The table below lists the calculated band gap and electron affinity of 11 films with (010) faces. All values were obtained with r2SCAN in the unnamed plane-wave code.

| crystal | crystal structure | film | band gap (eV) | electron affinity (eV) |
|---|---|---|---|---|
| Mg2SnS3(010) | Immm | 13.7 Å | 1.256 | 3.15 |
| ZnCdO2(010) | Pmn2_1 | 6.1 Å | 0.168 | 5.47 |
| ZnHg2Te3(010) | Imm2 | 20.0 Å | 0.672 | 4.48 |
| NaHO(010) | P2_1/m | 6.7 Å | 3.290 | 1.12 |
| Lu2Se3(010) | Immm | 8.3 Å | 1.892 | 3.74 |
| InAgS2(010) | Pna2_1 | 12.3 Å | 1.451 | 4.60 |
| ScTaO4(010) | C2/c | 10.8 Å | 4.157 | 2.66 |
| ThTi2O6(010) | C2/m | 7.6 Å | 3.550 | 3.14 |
| SiGe5(010) | Imm2 | 18.1 Å, H-capped | 0.891 | 3.52 |
| ZrO2(010) | P2_1/c | 7.9 Å | 2.547 | 1.26 |
| MgHgS2(010) | Cm | 8.2 Å | 2.196 | 4.16 |

There is a general tendency for the band gap to be smaller in crystals whose electron affinity is larger. Against this trend, MgHgS2(010) has a larger electron affinity than Mg2SnS3(010) (4.16 eV versus 3.15 eV), and still the band gap of MgHgS2(010) is larger: 2.196 eV against 1.256 eV. The largest band gap in the table belongs to ScTaO4(010), at 4.157 eV, and the smallest to ZnCdO2(010), at 0.168 eV. A similar electron affinity does not imply a similar band gap here. For Mg2SnS3(010) the electron affinity is 3.15 eV and the band gap 1.256 eV, for ThTi2O6(010) the electron affinity is 3.14 eV and the band gap 3.550 eV.